### Ionisation energy, band gap and electron affinity of films with (110) faces that contain germanium, as calculated

Let's start with the table. It holds the ionisation energy, band gap and electron affinity of 12 films with (110) faces that contain germanium, all computed with PBE in CP2K 2026.2.

| crystal | crystal structure | film | ionisation energy (eV) | band gap (eV) | electron affinity (eV) |
|---|---|---|---|---|---|
| Si3GeC2(110) | C222_1 | 13.7 Å | 4.789 | 0.71 | 4.1 |
| SiGeO4(110) | I4_1md | 8.6 Å | 8.556 | 2.52 | 6.0 |
| GeSiC2(110) | I-42d | 9.5 Å, H-capped | 4.801 | 2.22 | 2.6 |
| SiGe(110) | zinc blende | 13.9 Å, H-capped | 4.539 | 1.09 | 3.5 |
| ZrGeTe4(110) | Cmc2_1 | 3.8 Å | 4.984 | 1.16 | 3.8 |
| Ge6Sb2N4O3(110) | – | 9 Å, Sb at the surface | 4.774 | 0.44 | 4.3 |
| Ge6As2N4O3(110) | – | 9 Å, As at the surface | 5.255 | 0.35 | 4.9 |
| GePb(110) | zinc blende | 4.6 Å | 4.480 | 0.34 | 4.1 |
| ZnGeP2(110) | I-42d | 3.9 Å | 5.855 | 1.35 | 4.5 |
| In2Ge2O7(110) | C2/m | 15.9 Å | 7.414 | 1.40 | 6.0 |
| Ge(110) | diamond | 10.0 Å, H-capped | 4.359 | 0.57 | 3.8 |
| Ge5Sn(110) | C2/m | 7.9 Å, H-capped | 4.859 | 1.30 | 3.6 |

Of all the crystals here, SiGeO4(110) has the highest ionisation energy, at 8.556 eV, and Ge(110) has the lowest, at 4.359 eV. If you sort by band gap, the ionisation energy tends to climb along with it. It is a tendency, not a strict rule. Not every pair fits. For SiGe(110) the band gap is 1.09 eV and for Ge6As2N4O3(110) it is 0.35 eV, so SiGe(110) is ahead there. Its ionisation energy, however, is lower: 4.539 eV for SiGe(110), 5.255 eV for Ge6As2N4O3(110). Averaged over the 4 crystals that contain oxygen, the ionisation energy is 6.500 eV. Over the remaining crystals it is 4.833 eV.